## Calculated density and maximum zone-centre phonon frequency without LO shift of crystals that contain nickel

This exercise uses calculated data for 12 crystals that contain nickel. The table gives density and maximum zone-centre phonon frequency without LO shift, obtained with CHGNet 0.3.0 in the chgnet package.

| crystal | density (g/cm³) | max. phonon at Γ, no LO shift (cm⁻¹) |
|---|---|---|
| Y2ZnNiO6 (R-3) | 6.0 | 700.64 |
| Sc2NiSnO6 (P-6m2) | 4.9 | 658.12 |
| La2TiNiO6 (P4/mmm) | 6.5 | 635.62 |
| Ba4FeNiO8 (Pc) | 5.3 | 581.99 |
| CoNiF4 (Cmmm) | 4.5 | 393.40 |
| BeNi (CsCl type) | 6.4 | 262.39 |
| NiCu (P4/mmm) | 9.0 | 217.15 |
| Ni3Ge (Cu3Au type) | 9.1 | 198.59 |
| LaNi2 (P6/mmm) | 7.5 | 193.72 |
| MgNiBi (half-Heusler) | 7.9 | 163.54 |
| NiPt3 (Cu3Au type) | 18.2 | 161.70 |
| MnNi (P4/mmm) | 7.6 | 129.83 |

The density and the maximum zone-centre phonon frequency without LO shift are roughly opposed here. A higher density generally comes with a lower maximum zone-centre phonon frequency without LO shift. Y2ZnNiO6 and CoNiF4 run against this tendency. Although Y2ZnNiO6 has the higher density (6.0 g/cm³, compared with 4.5 g/cm³ for CoNiF4), its maximum zone-centre phonon frequency without LO shift of 700.64 cm⁻¹ is higher than the 393.40 cm⁻¹ of CoNiF4. The highest density in the table belongs to NiPt3, at 18.2 g/cm³. The lowest belongs to CoNiF4, at 4.5 g/cm³.

Calculations of this kind do not tell us whether all of these crystals can be made. Some of them exist only on paper.